# Table of calculated distance to the site's neighbours and gap between filled and empty levels: point defects in crystals that contain oxygen

The table collects the calculated distance to the site's neighbours and gap between filled and empty levels of 13 point defects in crystals that contain oxygen, obtained with HISS as implemented in the unnamed plane-wave code.

| crystal | crystal structure | defect | mean distance to neighbours (Å) | gap between filled and empty levels (eV) |
|---|---|---|---|---|
| PbO2 | Pa-3 | In-doped, cell of 24 atoms | 2.18 | 0.00 |
| Bi2SeO2 | I4/mmm | As-doped, cell of 45 atoms | 1.92 | 1.82 |
| SrWO4 | I4_1/a | Sc-doped, cell of 24 atoms | 2.30 | 1.91 |
| Ta2O5 | Pmmn | 5% As | 2.40 | 2.10 |
| InGaZnO4 | R3m | As-doped, cell of 28 atoms | 2.25 | 3.10 |
| YTaO4 | C2/c | 12.5% Mo | 1.86 | 3.22 |
| HfO2 | P4_2/nmc | 12.5% Co | 1.82 | 3.29 |
| In2CdO4 | spinel | 25% Ga | 2.03 | 3.65 |
| MgAl2O4 | Cmcm | Co-doped, cell of 70 atoms | 1.97 | 4.21 |
| SrTiO3 | I4/mcm | Mg-doped, cell of 40 atoms | 2.69 | 4.36 |
| ZnWO4 | P2/c | Mo-doped, cell of 24 atoms | 1.92 | 4.98 |
| SrO2 | Cmcm | 6.25% Ba | 2.63 | 5.37 |
| SrZrTeO6 | P312 | Ti-doped, cell of 54 atoms | 1.96 | 5.59 |

The gap between filled and empty levels is largest for Ti-doped SrZrTeO6 (5.59 eV) and smallest for In-doped PbO2 (0.00 eV). The distance to the site's neighbours and the gap between filled and empty levels do not appear to be related in any systematic way here.